Below, 9 crystals that contain indium are listed together with their density, bulk modulus and mean nearest-neighbour distance. All values were computed in the unnamed code with PBE.

| crystal | density (g/cm³) | bulk modulus (GPa) | mean nearest-neighbour distance (Å) |
|---|---|---|---|
| Sc4AlInN6 (Cmmm) | 4.95 | 193.6 | 2.1773 |
| InSb (P4/mmm) | 7.07 | 45.2 | 3.3333 |
| Al3InO6 (R3) | 4.98 | 200.0 | 1.9115 |
| GaIn3Cd2O8 (R-3m) | 6.61 | 130.4 | 2.1256 |
| InTe (rock salt) | 6.48 | 39.4 | 3.1436 |
| LuIn3 (Cu3Au type) | 8.80 | 54.2 | 3.2603 |
| In2SbAs (P3m1) | 5.36 | 41.2 | 2.7328 |
| Ga3InAs2P2 (Fmm2) | 4.72 | 64.1 | 2.4444 |
| GaInAsP (P3m1) | 4.80 | 57.7 | 2.5095 |

A larger mean nearest-neighbour distance is, for most entries, accompanied by a lower bulk modulus. Compared with InTe, InSb combines a larger mean nearest-neighbour distance (3.3333 Å versus 3.1436 Å) with a higher bulk modulus (45.2 GPa versus 39.4 GPa), contrary to the tendency stated above. A further deviation concerns LuIn3. Its mean nearest-neighbour distance is larger than that of In2SbAs (3.2603 Å against 2.7328 Å), but its bulk modulus is nevertheless higher, at 54.2 GPa compared with 41.2 GPa for In2SbAs. InSb and Al3InO6 mark the two ends of the mean nearest-neighbour distance range, at 3.3333 Å and 1.9115 Å respectively.

Calculations such as these cannot establish that every crystal listed can be made. Some of them exist only on paper.